### Calculated band gap and ionisation energy of films that contain oxygen

Listed here are 14 films that contain oxygen with their band gap and ionisation energy. The values come from calculations with PBE, run in CP2K. Relaxed structures served as input, obtained beforehand with PBEsol.

| crystal | crystal structure | film | band gap (eV) | ionisation energy (eV) |
|---|---|---|---|---|
| SiO2(100) | rutile | 6.3 Å | 4.6 | 9.00 |
| SiGeO4(110) | I4_1md | 4.3 Å | 3.2 | 8.65 |
| GeSnO4(010) | Cmmm | 6.6 Å | 1.3 | 7.88 |
| HfTiO4(100) | Pmn2_1 | 5.8 Å | 4.1 | 7.69 |
| V2Cd2O7(110) | C2/m | 5.4 Å | 2.6 | 7.28 |
| CaV2O6(110) | C2/m | 3.4 Å | 2.7 | 7.13 |
| Sc2Si2O7(110) | C2/m | 5.1 Å | 3.7 | 7.11 |
| YNbO4(100) | P2_1 | 10.2 Å | 2.8 | 6.93 |
| AlGaO3(100) | C2/m | 11.7 Å | 3.1 | 6.86 |
| MgAlInO4(11-20) | R3m | 4.9 Å | 1.8 | 5.72 |
| NbCuO3(11-20) | R-3c | 10.3 Å | 0.9 | 5.65 |
| Zr5Si5Se4O16(001) | – | 13 Å, Se at the surface | 0.4 | 4.62 |
| AlInCu2O4(010) | C2/m | 7.6 Å | 0.2 | 4.48 |
| Ca4SbAsO(100) | I4mm | 9.1 Å | 0.4 | 2.78 |

A higher ionisation energy goes, on the whole, with a larger band gap. Compared with AlGaO3(100), GeSnO4(010) has a higher ionisation energy, 7.88 eV against 6.86 eV. Even so, its band gap of 1.3 eV is smaller than that of AlGaO3(100), 3.1 eV. Between AlInCu2O4(010), at 0.2 eV, and SiO2(100), at 4.6 eV, lie all other band gaps of the table.